### Crystals of space group Pm-3m: density and static permittivity

This table covers 6 crystals of space group Pm-3m. For each one it gives the density and static permittivity. We calculated these with PBE, using the unnamed code.

```
crystal   density (g/cm³)  static relative permittivity
Ag4Br3Cl              6.0                          21.3
CaCd3F8               5.3                           9.6
ScAl3N4               4.0                          38.2
NaLi3F4               2.5                          52.9
Li8SO3                1.9                          10.8
Li8S3O                1.7                          11.9
```

Of all the crystals, Ag4Br3Cl has the highest density (6.0 g/cm³). Li8S3O has the lowest density (1.7 g/cm³). There is no clear trend between static permittivity and density in this set of crystals.